### Computed band gaps for a set of crystals that contain oxygen

Calculations with PBE+D4, carried out in VASP, gave the band gaps of 14 crystals that contain oxygen shown in the table. Before the properties were calculated, each structure had been relaxed at the PBEsol level. The mean atomic mass was not calculated but followed directly from the formula of each crystal.

```
crystal            band gap (eV)  mean atomic mass (u)
SiO2 (P1)                  5.650                 20.03
SiO2 (P3_221)              5.826                 20.03
Al2O3 (C2/m)               4.623                 20.39
Ga2O3 (R-3c)               2.744                 37.49
MgZn6CdO8 (Cm)             0.857                 41.06
TeO3 (R-3c)                1.362                 43.90
MgZn3Cd2O6 (Cm)            0.525                 45.10
In2O3 (C2/m)               1.014                 55.53
AlBiO3 (P6_3/mmc)          1.382                 56.79
MgZnCd2Hg2O6 (Cm)          0.000                 67.64
MgCd2Hg3O6 (Cm)            0.000                 78.91
Au2O3 (Fdd2)               0.941                 88.39
Bi2O3 (P2_1/c)             2.163                 93.19
InAuO (P-42m)              0.000                109.26
```

The 4 crystals that contain cadmium had a mean band gap of 0.346 eV, compared with 2.571 eV for the remainder. A tendency was seen for the band gap to be smaller in crystals with a higher mean atomic mass. The trend was broken by Bi2O3 and MgZn3Cd2O6: although the mean atomic mass was higher for Bi2O3 (93.19 u) than for MgZn3Cd2O6 (45.10 u), the band gap of Bi2O3 was larger, at 2.163 eV against 0.525 eV.